**Nitrogen-doped crystals and their calculated maximum atomic spin moment and gap between filled and empty levels**

This table reports calculated maximum atomic spin moment and gap between filled and empty levels for 7 nitrogen-doped crystals. The calculations were made with PBE+D3 in CP2K. I took the structures from an earlier relaxation with PBEsol.

| crystal | crystal structure | defect | max. spin moment of an atom (μB) | gap between filled and empty levels (eV) |
|---|---|---|---|---|
| Al2GaInO6 | Cm | N-doped, cell of 30 atoms | 0.72 | 0.6 |
| AlGaO3 | R32 | N-doped, cell of 40 atoms | 0.82 | 1.0 |
| GeO2 | P4_2/mnm | N-doped, cell of 24 atoms | 0.93 | 0.9 |
| Mg3Zn2HgO6 | C2 | N-doped, cell of 36 atoms | 0.69 | 0.4 |
| Al2O3 | C2/m | N-doped, cell of 30 atoms | 0.89 | 1.8 |
| Mg4ZnO5 | Immm | N-doped, cell of 50 atoms | 0.59 | 0.2 |
| SnSiO4 | P2_1 | N-doped, cell of 24 atoms | 0.85 | 1.2 |

The table shows a general trend of larger maximum atomic spin moments in crystals with larger gaps between filled and empty levels. N-doped SnSiO4 does not fit this tendency: its gap between filled and empty levels is larger than that of N-doped GeO2 (1.2 eV against 0.9 eV), yet its maximum atomic spin moment is smaller (0.85 μB against 0.93 μB). N-doped GeO2 has the largest maximum atomic spin moment in the table, at 0.93 μB, while N-doped Mg4ZnO5 has the smallest, at 0.59 μB.